This table lists 13 films that contain silver together with their ionisation energy, electron affinity and minimum direct gap, each computed with PBEsol as implemented in VASP.

```
crystal,crystal structure,film,ionisation energy (eV),electron affinity (eV),minimum direct gap (eV)
NaAgBrCl(11-20),R3m,6.1 Å,5.29,2.80,2.53
CuAgI2(11-20),P3m1,4.3 Å,5.07,2.94,2.13
GaAgSeS(010),Cc,12.3 Å,5.75,4.41,1.36
TaAgS3(001),Pnma,6.1 Å,5.65,5.21,0.44
Cs2AgAuCl4(001),–,"11 Å, Au at the surface",5.23,3.70,1.53
CuAgO(100),P4_322,4.4 Å,5.35,5.10,0.24
LiAgF4(001),P2_1/c,4.0 Å,8.23,6.59,1.65
Zn2AgBO4(100),I-42m,7.1 Å,6.54,5.80,0.81
AgHF2(11-20),R-3m,5.5 Å,5.91,3.91,2.00
LiAgCl2(11-20),R-3m,7.4 Å,5.86,3.33,2.60
K2AgF3(110),–,"11 Å, Ag at the surface",6.34,4.38,2.41
Ag2BrCl(11-20),R-3m,7.9 Å,5.64,4.67,0.97
NaAgO2(100),C2/m,11.2 Å,5.53,4.87,1.02
```

In broad terms, the minimum direct gap tends to be smaller where the electron affinity is larger. LiAgF4(001) and Ag2BrCl(11-20) run counter to this tendency. The electron affinity of LiAgF4(001) (6.59 eV) exceeds that of Ag2BrCl(11-20) (4.67 eV), whereas the minimum direct gap of LiAgF4(001) (1.65 eV) is larger than that of Ag2BrCl(11-20) (0.97 eV). Likewise, Zn2AgBO4(100) exceeds CuAgO(100) in electron affinity, with a larger value of 5.80 eV against 5.10 eV, whilst its minimum direct gap of 0.81 eV is larger than the 0.24 eV obtained for CuAgO(100). The largest minimum direct gap in the table belongs to LiAgCl2(11-20) (2.60 eV), and the smallest to CuAgO(100) (0.24 eV). Comparing GaAgSeS(010) with K2AgF3(110), the electron affinity is almost unchanged (4.41 eV and 4.38 eV), yet the minimum direct gap separates them clearly, with 1.36 eV and 2.41 eV. The 3 crystals that contain oxygen have a mean minimum direct gap of 0.69 eV, compared with 1.76 eV for the remainder.